Point defects in crystals that contain cadmium: calculated outward shift of the neighbours and maximum shift of a host atom

Calculations with GPAW 26.7.0 at the r2SCAN level yielded the outward shift of the neighbours and maximum shift of a host atom reported below for 7 point defects in crystals that contain cadmium.

| crystal | crystal structure | defect | mean outward shift of neighbours (Å) | max. shift of a host atom (Å) |
|---|---|---|---|---|
| CdAs2 | I4_122 | Cd-on-As antisite, cell of 24 atoms | 0.3 | 0.34 |
| BaSrCd4As4 | P-3m1 | Ba-on-Cd antisite (site 1 of 2), cell of 30 atoms | 0.2 | 0.27 |
| Be3CdSeS3 | P3m1 | S vacancy (site 3 of 3), cell of 31 atoms | 0.0 | 0.23 |
| CsCdF3 | cubic perovskite | Cd vacancy, cell of 39 atoms | 0.2 | 0.19 |
| Li2CdGe | Heusler | Cd-on-Li antisite, cell of 32 atoms | 0.1 | 0.15 |
| ZnCdO2 | P3m1 | Cd vacancy, cell of 35 atoms | 0.0 | 0.13 |
| CdCu2SnTe4 | I-42m | Cu vacancy, cell of 31 atoms | -0.1 | 0.11 |

A larger outward shift of the neighbours is mostly found in crystals whose maximum shift of a host atom is also larger. For the S vacancy in Be3CdSeS3 and the Cd-on-Li antisite in Li2CdGe the tendency does not hold. With 0.23 Å, the maximum shift of a host atom of the S vacancy in Be3CdSeS3 is larger than the 0.15 Å of the Cd-on-Li antisite in Li2CdGe, yet its outward shift of the neighbours, 0.0 Å, is smaller than 0.1 Å. The maximum shift of a host atom ranges from 0.11 Å for the Cu vacancy in CdCu2SnTe4 to 0.34 Å for the Cd-on-As antisite in CdAs2.